For 10 crystals of space group F-43m, the table gives density of states near the Fermi level, mean nearest-neighbour distance and formation energy. Everything in it was computed with r2SCAN in the unnamed code.

```
crystal     DOS within 0.2 eV of the Fermi level (states/eV per atom)  mean nearest-neighbour distance (Å)  formation energy (eV/atom)
NiCu2Ag                                                           0.4                                2.543                       0.207
InNi2Ag                                                           0.6                                2.661                       0.139
CaMg4Sc                                                           0.7                                3.164                      −0.034
TiAgRhRu                                                          1.3                                2.686                      −0.095
AlNiCu2                                                           0.4                                2.474                      −0.270
ZrNi4Cu                                                           0.6                                2.479                      −0.341
ZrNi4Sn                                                           0.9                                2.564                      −0.358
TiAlNiCu                                                          0.5                                2.559                      −0.508
TiAlCuIr                                                          0.8                                2.624                      −0.725
LaNbAlPbO6                                                        0.5                                2.088                      −2.797
```

There is a general tendency for the density of states near the Fermi level to be higher where the mean nearest-neighbour distance is larger, with some exceptions. NiCu2Ag and LaNbAlPbO6 go against it. The mean nearest-neighbour distance of NiCu2Ag is larger than that of LaNbAlPbO6 (2.543 Å and 2.088 Å), but the density of states near the Fermi level of NiCu2Ag is lower: 0.4 states/eV per atom compared with 0.5 states/eV per atom.

For the 3 crystals that contain titanium, the mean density of states near the Fermi level is 0.9 states/eV per atom. For all the others it is 0.6 states/eV per atom. A similar mean nearest-neighbour distance doesn't mean a similar density of states near the Fermi level here. InNi2Ag and TiAgRhRu have 2.661 Å and 2.686 Å, but 0.6 states/eV per atom and 1.3 states/eV per atom.